Calculations with vdW-DF-cx in SIESTA gave the minimum direct gaps of the 9 crystals that contain oxygen listed here. Structural relaxation had been carried out earlier with a different method, PBEsol. The mean atomic mass listed for each crystal followed from its formula and was not computed.

| crystal | structure | minimum direct gap (eV) | mean atomic mass (u) |
|---|---|---|---|
| TiGeO4 | Cmmm | 1.19 | 31 |
| V2O5 | Pmmn | 1.98 | 26 |
| HfTiO4 | P2_12_12 | 2.71 | 48 |
| Ba2Zr2Ti3O12 | R-3 | 3.02 | 42 |
| Li2ZrWO6 | R3 | 3.18 | 38 |
| SrMgZrHfO6 | Pmm2 | 3.35 | 48 |
| ZrO2 | P2_1/c | 3.58 | 41 |
| SiGeO4 | C222_1 | 4.38 | 27 |
| LaAlSi2O7 | C2 | 4.70 | 30 |

Of the crystals listed, LaAlSi2O7 had the largest minimum direct gap, 4.70 eV, and TiGeO4 had the smallest minimum direct gap, 1.19 eV. Sorting the crystals by mean atomic mass left their values of minimum direct gap without any clear pattern. Averaged over the 3 crystals that contain titanium, the minimum direct gap was 2.31 eV, and over the rest 3.53 eV.